For 15 crystals of space group P-3m1 that contain carbon we calculated lattice parameter a, Drude plasma energy and longitudinal speed of sound with PBEsol, using the unnamed code, and collected the results in the table.

```
crystal    a (Å)  Drude plasma energy (eV)  longitudinal speed of sound (km/s)
TaNb2C3   3.1433                       7.2                               7.857
Ta2MoC3   3.1176                       6.3                               7.008
HfTa2C3   3.1755                       6.2                               6.602
HfW2C3    3.1197                       5.7                               6.308
Ta2VC3    3.0857                       5.5                               7.167
ZrHf2C2N  3.2509                       5.3                               6.785
HfTaC2    3.1743                       5.0                               6.144
Zr2BC     3.4492                       4.9                               7.440
TaNbC2    3.1112                       4.7                               7.020
Ti2VC3    2.9894                       4.1                              10.311
HfV2C3    3.0462                       3.8                               8.025
Hf2PC     3.3648                       3.7                               5.114
Zr3C2     3.3197                       3.4                               6.034
Ti2RuC2N  3.0789                       3.3                               8.376
TaNbC     3.1026                       3.0                               5.939
```

The Drude plasma energies do not follow the lattice parameters a in any recognisable pattern. The highest Drude plasma energy in the table belongs to TaNb2C3, at 7.2 eV. At the other end is TaNbC, with 3.0 eV.